Calculated electron affinity and surface energy of films with (10-11) faces

Each of the 9 films with (10-11) faces in the table was calculated with PBEsol in VASP, and the rows give the resulting electron affinity and surface energy.

```
crystal,crystal structure,film,electron affinity (eV),surface energy (J/m²)
Ga2Se3(10-11),R-3c,8.0 Å,5.019,-0.026
TiO2(10-11),P3_121,7.8 Å,4.501,0.276
GeSb2Te2Se2(10-11),R-3m,11.0 Å,4.466,0.295
SrZn2Sb2(10-11),P-3m1,13.8 Å,3.935,0.614
Lu2O3(10-11),P-3m1,8.1 Å,2.171,1.043
ZrGe2O6(10-11),P-31m,12.4 Å,3.945,1.141
Al2O3(10-11),R-3c,5.9 Å,3.279,1.347
Sc2O3(10-11),R-3c,8.8 Å,2.144,1.832
AlGaO3(10-11),R-3,12.1 Å,4.401,1.943
```

No crystal here exceeds AlGaO3(10-11) in surface energy, which reaches 1.943 J/m², and none falls below Ga2Se3(10-11), which comes to -0.026 J/m². The electron affinity and the surface energy move mostly in opposite directions: a larger electron affinity usually goes with a lower surface energy. The electron affinity of AlGaO3(10-11) is larger than that of Lu2O3(10-11), 4.401 eV compared with 2.171 eV, and still its surface energy is higher: 1.943 J/m² for AlGaO3(10-11), 1.043 J/m² for Lu2O3(10-11). Averaged over the 6 crystals that contain oxygen, the surface energy is 1.264 J/m², and over the remaining ones it is 0.294 J/m². Lu2O3(10-11) and Sc2O3(10-11) have nearly the same electron affinity, 2.171 eV and 2.144 eV, but clearly different surface energy: 1.043 J/m² against 1.832 J/m².